### Calculated density, elastic constant C12 and formation energy for crystals of space group P4mm

None of the numbers in this table were measured. They are the density, elastic constant C12 and formation energy of 9 crystals of space group P4mm, computed with MACE-MPA-0 in MACE.

```
crystal     density (g/cm³)  C12 (GPa)  formation energy (eV/atom)
Mn2AlGaPb2             8.58       18.7                      0.0998
AlNiCuPt              10.95      173.0                     -0.3483
Ti2CuAg                6.96      104.0                     -0.0727
Ag3Rh3Sb2             10.40       96.5                     -0.0852
TiAlNiRh               7.26      163.3                     -0.7362
CeTi2Ga2Sb             6.43       59.0                     -0.3078
CoPtRu2Si8             6.37      140.3                     -0.3840
Mn2AlGaSn2             6.89       24.6                     -0.0780
Mn2AlGaGe2             6.56       49.1                     -0.1953
```

No crystal here exceeds AlNiCuPt in elastic constant C12, which reaches 173.0 GPa, and none falls below Mn2AlGaPb2, at 18.7 GPa. There is a general tendency in the table for a higher formation energy to go along with a lower elastic constant C12. The tendency does not hold everywhere. Compared with Mn2AlGaGe2, Ti2CuAg has a higher formation energy (-0.0727 eV/atom against -0.1953 eV/atom) but a higher elastic constant C12 (104.0 GPa against 49.1 GPa). On average, the elastic constant C12 is 37.9 GPa for the 4 crystals that contain gallium and 135.4 GPa for the remaining ones. In the series Mn2AlGaGe2 49.1 GPa, Mn2AlGaSn2 24.6 GPa, Mn2AlGaPb2 18.7 GPa, only one element changes, moving down a group of the periodic table, and the elastic constant C12 falls at every step.